## Outward shift of the neighbours and density of states near the Fermi level, calculated for point defects in crystals that contain molybdenum

Using r2SCAN+rVV10 in VASP, the outward shift of the neighbours and density of states near the Fermi level were calculated for 13 point defects in crystals that contain molybdenum, and the results are tabulated below.

```
crystal      crystal structure                                                       defect  mean outward shift of neighbours (Å)  DOS within 0.4 eV of the Fermi level (states/eV per atom)
ZrMoTe2Se2                  Pm                                 Mo vacancy, cell of 23 atoms                                -0.009                                                       0.58
TiMoTe4                  P-6m2                          Te-on-Ti antisite, cell of 24 atoms                                 0.239                                                       0.29
NbMoTe2Se2               P-6m2                          Mo-on-Te antisite, cell of 24 atoms                                -0.186                                                       0.52
TiMo3Se4S4                Pmm2  Mo-on-Se antisite (next to 2 Mo and 1 Ti), cell of 24 atoms                                 0.015                                                       0.27
HfMoTeSe3                 P3m1                          Se-on-Hf antisite, cell of 24 atoms                                 0.119                                                       0.21
Nb2WMoS8                  Pmm2             Mo-on-S antisite (site 4 of 4), cell of 24 atoms                                -0.035                                                       0.43
TaW2MoSe8                 Pmm2             W-on-Se antisite (site 1 of 4), cell of 24 atoms                                -0.059                                                       0.07
TiMo3Te6Se2               P3m1                  Se vacancy (next to 3 Mo), cell of 35 atoms                                 0.336                                                       0.35
Nb2WMoSe8                 Pmm2                   Nb vacancy (site 2 of 2), cell of 23 atoms                                 0.032                                                       0.26
TaMoTe2Se2                P3m1           Te-on-Se antisite (next to 3 Mo), cell of 24 atoms                                 0.054                                                       0.41
NbWMo2Se8                P-6m2                           W-on-Mo antisite, cell of 36 atoms                                -0.002                                                       0.23
NbW2MoSe8                 Pmm2                    W vacancy (site 2 of 2), cell of 23 atoms                                 0.005                                                       0.59
NbMoTeSe3                 P3m1                          Mo-on-Nb antisite, cell of 24 atoms                                -0.047                                                       0.35
```

The outward shift of the neighbours of the Se vacancy in TiMo3Te6Se2 is the largest in the table, at 0.336 Å, and that of the Mo-on-Te antisite in NbMoTe2Se2 the smallest, at -0.186 Å. No clear link between the density of states near the Fermi level and the outward shift of the neighbours appears in these data. The mean outward shift of the neighbours is 0.197 Å over the 3 crystals that contain titanium and -0.013 Å over the remainder.